## Results for crystals of space group Fmm2 that contain antimony: lattice parameter b, lattice parameter a and density

Calculations with MACE-MPA-0 in MACE give the lattice parameter b, lattice parameter a and density for each of the 6 crystals of space group Fmm2 that contain antimony in the table.

| crystal | b (Å) | a (Å) | density (g/cm³) |
|---|---|---|---|
| AlGaIn2Sb2As2 | 8.743 | 8.68 | 5.04 |
| Al8SbAs4PN2 | 7.585 | 7.53 | 3.68 |
| Al2B2Sb3P | 7.795 | 7.50 | 4.61 |
| Al3GaSb2As2 | 8.404 | 8.40 | 4.27 |
| Al2Ni12BiSb | 10.499 | 8.39 | 9.15 |
| Al2B2SbP3 | 7.379 | 6.90 | 3.44 |

On the whole, the lattice parameter b and the lattice parameter a rise together: where the lattice parameter b is larger, the lattice parameter a is mostly larger too. An exception can be seen in Al2B2Sb3P and Al8SbAs4PN2. With a lattice parameter b of 7.795 Å against 7.585 Å, Al2B2Sb3P has the larger lattice parameter b, and still its lattice parameter a is smaller: 7.50 Å against 7.53 Å for Al8SbAs4PN2. The 3 crystals that contain phosphorus have a mean lattice parameter a of 7.31 Å. For the others, the mean is 8.49 Å.